Using WC as implemented in GPAW, the band gaps were calculated for 12 crystals that contain oxygen. The results are shown below. The crystal structures used here had been relaxed beforehand with r2SCAN. The mean atomic mass in the table is simply derived from the formula of each crystal.

| crystal | structure | mean atomic mass (u) | band gap (eV) |
|---|---|---|---|
| CuAgBi2O4 | P-6m2 | 81.7 | 0.4 |
| SrTi2SnO6 | Amm2 | 39.8 | 1.7 |
| TiFe2O4 | spinel | 31.9 | 0.0 |
| SrW2O6 | P-31m | 61.3 | 0.0 |
| TaNO | C2/m | 70.3 | 2.2 |
| TiVO3 | cubic perovskite | 29.4 | 0.0 |
| InAuO | P4_222 | 109.3 | 0.0 |
| Hf2SiPbO8 | Pm | 60.0 | 1.5 |
| Hf2TiSiO8 | Pm | 46.7 | 1.9 |
| SnO2 | P6_222 | 50.2 | 2.0 |
| MgSO4 | Cmcm | 20.1 | 5.9 |
| Cu3Si4O12 | Im-3 | 26.1 | 0.0 |

Comparing the mean atomic mass and the band gap column, we find no clear trend between them.